Below are 18 oxygen-doped crystals. Their substitution energy and change in volume per atom come from calculations with PBEsol in VASP.

| crystal | crystal structure | defect | substitution energy (eV) | change in volume (%) |
|---|---|---|---|---|
| Sc5AlN6 | P2/m | O-doped, cell of 24 atoms | -3.0 | -0.3 |
| Sc4AlN5 | I4/m | O-doped, cell of 30 atoms | -3.1 | -0.3 |
| Ta2W3CN4 | P-6m2 | O-doped, cell of 40 atoms | -2.7 | -0.3 |
| YSc7N8 | P2/m | O-doped, cell of 32 atoms | -3.2 | -0.3 |
| Sc3Al2N5 | R-3m | O-doped, cell of 40 atoms | -2.8 | -0.2 |
| Sc2GaN3 | Immm | O-doped, cell of 30 atoms | -2.6 | 0.0 |
| ZrHf3C2N2 | I4/mmm | O-doped, cell of 32 atoms | -1.5 | 0.1 |
| TaMoN2 | P-3m1 | O-doped, cell of 36 atoms | -0.8 | 0.1 |
| HfTiCN | P4mm | O-doped, cell of 32 atoms | -1.7 | 0.2 |
| V3Ga3N8 | P-6 | O-doped, cell of 28 atoms | -2.3 | 0.3 |
| LiF | wurtzite | O-doped, cell of 36 atoms | 4.5 | 0.5 |
| GaIn2N3 | P6_3mc | O-doped, cell of 36 atoms | -2.2 | 0.5 |
| Ti3InN4 | Pm-3m | O-doped, cell of 32 atoms | -2.1 | 0.7 |
| Li4NF | I4_1/a | O-doped, cell of 48 atoms | -2.2 | 0.8 |
| ZnSnN2 | R3m | O-doped, cell of 28 atoms | -1.7 | 1.1 |
| Ga6PN5 | P3m1 | O-doped, cell of 36 atoms | -0.7 | 1.1 |
| Ni2B | I4/mcm | O-doped, cell of 24 atoms | 1.7 | 1.6 |
| GaAlN2 | Pm | O-doped, cell of 24 atoms | -1.1 | 2.3 |

Crystals with a larger change in volume per atom mostly have a higher substitution energy as well. This is a trend, not a strict rule. O-doped Li4NF does not fit the trend when compared with O-doped TaMoN2. It has the larger change in volume per atom of the two (0.8 % and 0.1 %). However, its substitution energy is lower (-2.2 eV and -0.8 eV).

O-doped GaIn2N3 and O-doped ZrHf3C2N2 do not follow the trend either. The substitution energy of O-doped GaIn2N3 (-2.2 eV) is lower than the substitution energy of O-doped ZrHf3C2N2 (-1.5 eV). This is even though the change in volume per atom of O-doped GaIn2N3 (0.5 %) is larger than that of O-doped ZrHf3C2N2 (0.1 %). 5 crystals in the table contain scandium. Their mean change in volume per atom is -0.2 %. The other crystals have a mean change in volume per atom of 0.7 %.

The defect energies are for neutral defects. Atoms are exchanged with the pure elements.